**Table of elastic constant C13, elastic constant C12 and maximum zone-centre phonon frequency without LO shift for crystals of space group R-3m that contain nitrogen**

The table lists the elastic constant C13, elastic constant C12 and maximum zone-centre phonon frequency without LO shift of 12 crystals of space group R-3m that contain nitrogen. All values come from calculations with SevenNet-l3i5 in SevenNet 0.13.0.

```
crystal,C13 (GPa),C12 (GPa),"max. phonon at Γ, no LO shift (cm⁻¹)"
ZrMoN2,224.67,270.6,426.9
Nb5C2N3,215.05,189.7,615.3
Zr4HfN5,177.69,159.5,480.4
Zr2Hf2C3N,140.89,143.8,637.3
Hf3Ge3N8,108.21,107.4,713.9
Y2ScInN4,99.47,117.5,585.6
YInN2,97.47,131.0,545.9
ZrGe5N8,96.26,139.8,775.8
Y2Sc3N5,91.95,99.2,609.2
Y2Hf2InN5,40.37,112.5,610.6
Mg2InN,20.66,56.7,408.1
KN3,15.71,15.6,2179.8
```

No crystal here exceeds ZrMoN2 in elastic constant C13 (224.67 GPa), and none falls below KN3 (15.71 GPa). The table shows a tendency for the elastic constant C13 to be higher when the elastic constant C12 is higher. Compared with Hf3Ge3N8, ZrGe5N8 has a higher elastic constant C12 (139.8 GPa against 107.4 GPa) and still an elastic constant C13 that is lower (96.26 GPa against 108.21 GPa).